Computed lattice parameter a, elastic constant C11 and elastic constant C12 for crystals of space group P6_3mc that contain carbon

Below are the lattice parameter a, elastic constant C11 and elastic constant C12 of 13 crystals of space group P6_3mc that contain carbon, obtained from PBE calculations in GPAW.

| crystal | a (Å) | C11 (GPa) | C12 (GPa) |
|---|---|---|---|
| TiSiC2 | 3.242 | 334.7 | 116 |
| MoSiC2 | 3.116 | 344.9 | 141 |
| NbGaC2 | 3.434 | 262.6 | 125 |
| WSiC2 | 3.112 | 387.4 | 136 |
| GeSiC2 | 3.182 | 433.3 | 98 |
| TaGaC2 | 3.439 | 274.3 | 129 |
| SiC | 3.100 | 482.7 | 107 |
| SiPbC2 | 3.416 | 265.5 | 75 |
| VGaC2 | 3.314 | 262.1 | 134 |
| TaSiC2 | 3.214 | 378.1 | 112 |
| NbTlC2 | 3.606 | 194.1 | 106 |
| NbAlC2 | 3.405 | 263.3 | 126 |
| Ge3C | 3.657 | 129.0 | 57 |

Ge3C has the largest lattice parameter a in the table, at 3.657 Å, and SiC the smallest, at 3.100 Å. Crystals with a larger lattice parameter a tend to have a lower elastic constant C11. The trend does not hold for TaGaC2 relative to VGaC2. The lattice parameter a is larger for TaGaC2 (3.439 Å) than for VGaC2 (3.314 Å), while the elastic constant C11 is higher for TaGaC2 (274.3 GPa) than for VGaC2 (262.1 GPa). Of the crystals listed, 7 contain silicon. Their lattice parameter a averages 3.197 Å, that of the others 3.476 Å.